Calculations with PBE in Quantum ESPRESSO give the volume per atom and band gap of the 8 crystals that contain potassium listed here.

```
crystal,volume per atom (Å³),band gap (eV)
KAlO2 (Fd-3m),16.5,2.927
K5NaS3 (P-62m),33.8,1.416
K2FeCuH6 (P4/mmm),11.3,0.000
KZrCuS3 (Cmcm),22.0,0.626
KLiAu2S2 (Amm2),26.3,1.867
KPS3 (C2/m),29.0,1.844
K4Li2AsP (Amm2),29.8,0.786
KZr2BiO6 (Pmm2),14.8,3.301
```

Knowing the volume per atom of a crystal in this table says little about its band gap. The largest band gap in the table belongs to KZr2BiO6 (3.301 eV), the smallest to K2FeCuH6 (0.000 eV).

As is usual for PBE, the calculated band gaps are likely somewhat smaller than measured ones. With PBE, calculated volumes tend to be slightly too large, so the densities come out slightly low.